For 7 crystals of three elements, the Debye temperature, elastic constant C44 and minimum direct gap listed here were calculated with SG4, using VASP. As for the mean atomic mass, it follows from the formula and involves no calculation.

| crystal | elastic Debye temperature (K) | mean atomic mass (u) | C44 (GPa) | minimum direct gap (eV) |
|---|---|---|---|---|
| AlAgTe2 (P-4m2) | 181 | 97.51 | 19.68 | 0.61 |
| SrGeO3 (cubic perovskite) | 665 | 41.65 | 148.65 | 0.99 |
| ScCuSe2 (I-42d) | 127 | 66.61 | 4.45 | 1.26 |
| HfCdN2 (I4_1/amd) | 426 | 79.73 | 101.97 | 1.69 |
| CaGeO3 (cubic perovskite) | 747 | 32.14 | 136.84 | 1.93 |
| MgGeN2 (I-42d) | 612 | 31.24 | 135.52 | 2.58 |
| Ca2MgO3 (P-3m1) | 688 | 25.41 | 84.95 | 4.25 |

In general, a higher elastic constant C44 goes together with a higher Debye temperature, though not in every case. Against this tendency, MgGeN2 has a higher elastic constant C44 than Ca2MgO3 (135.52 GPa against 84.95 GPa) but a lower Debye temperature (612 K against 688 K). The elastic constant C44 ranges from 4.45 GPa for ScCuSe2 to 148.65 GPa for SrGeO3. Splitting the table, the 3 crystals that contain germanium average 140.34 GPa in elastic constant C44, and the rest 52.76 GPa.